Table contents: lattice parameter a and formation energy of 15 crystals with the half-Heusler structure, from PET-OMat-S calculations performed with UPET.

```
crystal   a (Å)  formation energy (eV/atom)
PtWSi    5.9390                        0.28
WMoSi    5.9806                        0.54
InPtSn   6.4918                       −0.49
ZnHgAs   6.5411                        0.19
VMoSi    5.8817                        0.43
YNiSb    6.3545                       −0.90
VNiP     5.4478                       −0.30
ZnAuAs   6.2291                        0.05
ScCoTe   6.0594                       −0.79
ThPdSn   6.7973                       −0.88
AlGaCu   5.7821                       −0.14
HfMoSi   6.1708                        0.38
MgMnBi   6.5992                        0.16
CrNiSb   5.8680                       −0.01
GaCuPt   5.7927                       −0.13
```

ThPdSn has the largest lattice parameter a in the table (6.7973 Å), and VNiP has the smallest lattice parameter a (5.4478 Å). No correlation between formation energy and lattice parameter a can be identified from these values.